# A look at the effective hole mass, effective electron mass and minimum direct gap of crystals that contain aluminium

Here are 13 crystals that contain aluminium, each with its effective hole mass, effective electron mass and minimum direct gap. None of these numbers is measured. They come from SCAN calculations that I ran in VASP. The atomic positions and cells had been relaxed with r2SCAN before I ran these calculations.

```
crystal           hole mass (mₑ)  electron mass (mₑ)  minimum direct gap (eV)
AlIn4As3P2 (R3m)           0.103               0.043                      0.4
AlIn2As2P (Imm2)           0.156               0.070                      0.9
Zn3AlInO6 (R3m)            0.932               0.224                      1.0
AlIn3B2N6 (Cm)             0.413               0.220                      1.0
AlGa2As2P (P3m1)           0.163               0.081                      1.3
Y2Sc3Al3N8 (Cm)            1.030               0.490                      1.6
Al3In5N8 (C2/m)            0.687               0.166                      1.7
Sc4AlN5 (R-3m)             0.407               0.294                      1.7
Sc4Al3N7 (R3m)             0.455               0.401                      1.8
AlInO3 (R-3c)              5.017               0.306                      2.7
ScAlN2 (Cm)                2.896               1.068                      3.8
GaAl3N4 (Cm)               0.651               0.282                      4.1
MgZrAl2O6 (R32)            0.889               0.740                      4.4
```

The effective hole mass and the effective electron mass largely move in step: the larger the one, the larger the other, as a rule. Zn3AlInO6 and Sc4Al3N7 break the pattern. With 0.932 mₑ, Zn3AlInO6 has the larger effective hole mass (against 0.455 mₑ for Sc4Al3N7), while its effective electron mass of 0.224 mₑ is smaller than the 0.401 mₑ of Sc4Al3N7. Al3In5N8 and Sc4AlN5 also go against the trend. With 0.687 mₑ, the effective hole mass of Al3In5N8 is larger than the 0.407 mₑ of Sc4AlN5, but its effective electron mass is smaller, at 0.166 mₑ compared with 0.294 mₑ. Of all the crystals in the table, AlInO3 has the largest effective hole mass, 5.017 mₑ. The smallest effective hole mass, 0.103 mₑ, belongs to AlIn4As3P2.